### Calculated density of states near the Fermi level, defect formation energy and maximum shift of a host atom for point defects in crystals that contain silicon

For 8 point defects in crystals that contain silicon, density of states near the Fermi level, defect formation energy and maximum shift of a host atom were computed using PBE in CP2K, and the results are collected below.

| crystal | crystal structure | defect | DOS within 0.4 eV of the Fermi level (states/eV per atom) | defect formation energy (eV) | max. shift of a host atom (Å) |
|---|---|---|---|---|---|
| Si2Ge3Sn | P3m1 | Sn interstitial, cell of 25 atoms | 0.3 | 3.29 | 2.24 |
| Ti3NbSi4 | Pmmm | Ti vacancy (site 3 of 3), −1.2% biaxial strain in the (001) plane, cell of 31 atoms | 0.6 | 1.52 | 0.17 |
| TiTa2Si4Ge2 | C2 | Ti-on-Si antisite (next to 5 Si, 2 Ta and 3 Ti), cell of 27 atoms | 0.4 | 1.00 | 0.12 |
| Si4GeC | Imm2 | Si-on-Ge antisite, cell of 30 atoms | 0.1 | -0.46 | 0.11 |
| Pd6Si2Ge | P3 | Ge-on-Si antisite (site 2 of 2), cell of 27 atoms | 0.2 | 0.64 | 0.06 |
| FeSiAs | half-Heusler | As-on-Si antisite, cell of 24 atoms | 0.7 | 0.23 | 0.05 |
| Ta2Si | antifluorite | Ta vacancy, cell of 23 atoms | 0.6 | 0.99 | 0.04 |
| CoNiSi4 | Pmmn | Co-on-Ni antisite, cell of 24 atoms | 0.2 | -0.05 | 0.02 |

In general, maximum shift of a host atom and defect formation energy go up together here, with a few departures. Not every pair fits. The Si-on-Ge antisite in Si4GeC has 0.11 Å for the maximum shift of a host atom and the Ta vacancy in Ta2Si has 0.04 Å, but the defect formation energy of the Si-on-Ge antisite in Si4GeC (-0.46 eV) is lower than that of the Ta vacancy in Ta2Si (0.99 eV). Between the Co-on-Ni antisite in CoNiSi4 (0.02 Å) and the Sn interstitial in Si2Ge3Sn (2.24 Å) lies the whole spread of maximum shift of a host atom in this table. Neutral defects only. Atoms are exchanged with the pure elements in computing the energies.